## The gap between filled and empty levels and distance to the site's neighbours of barium-doped crystals that contain oxygen

Below you will find 13 barium-doped crystals that contain oxygen, each with its gap between filled and empty levels and distance to the site's neighbours. These numbers were calculated, not measured: the method is PBEsol, and the program is VASP.

```
crystal     crystal structure                                                              defect  gap between filled and empty levels (eV)  mean distance to neighbours (Å)
K3SbO4                   P2/c                                          Ba-doped, cell of 32 atoms                                      0.00                           2.6723
LuYO3                    P3m1  Ba-doped, +1% biaxial strain in the (0001) plane, cell of 30 atoms                                      0.00                           2.5234
KLaO2                    R-3m                                          Ba-doped, cell of 28 atoms                                      0.00                           2.6282
Rb3CuO2                P2_1/c                                          Ba-doped, cell of 24 atoms                                      0.00                           2.6124
K3Nb3B2O12               P31m                                          Ba-doped, cell of 40 atoms                                      0.00                           3.0341
KLiTa2O6                   R3                                          Ba-doped, cell of 40 atoms                                      0.00                           2.8040
HfSiO4               I4_1/amd                                          Ba-doped, cell of 48 atoms                                      0.02                           2.4616
Sr2NiTeO6                I4/m                                          Ba-doped, cell of 30 atoms                                      0.14                           2.7283
PbTiO3                   P4mm                                          Ba-doped, cell of 30 atoms                                      1.76                           2.7635
SrTiO3                 I4/mcm                                          Ba-doped, cell of 40 atoms                                      1.85                           2.7938
ZrTi2Pb3O9                 Pm                                          Ba-doped, cell of 30 atoms                                      2.11                           2.7457
Sr3Sc2O6               I4/mmm                                          Ba-doped, cell of 33 atoms                                      2.37                           2.6922
MgO2                     Pa-3                                          Ba-doped, cell of 48 atoms                                      3.28                           2.5274
```

If you compare the gap between filled and empty levels with the distance to the site's neighbours, no clear pattern shows up in this table. If you take only the 3 crystals that contain titanium, their gap between filled and empty levels averages 1.91 eV, compared with 0.58 eV for the rest.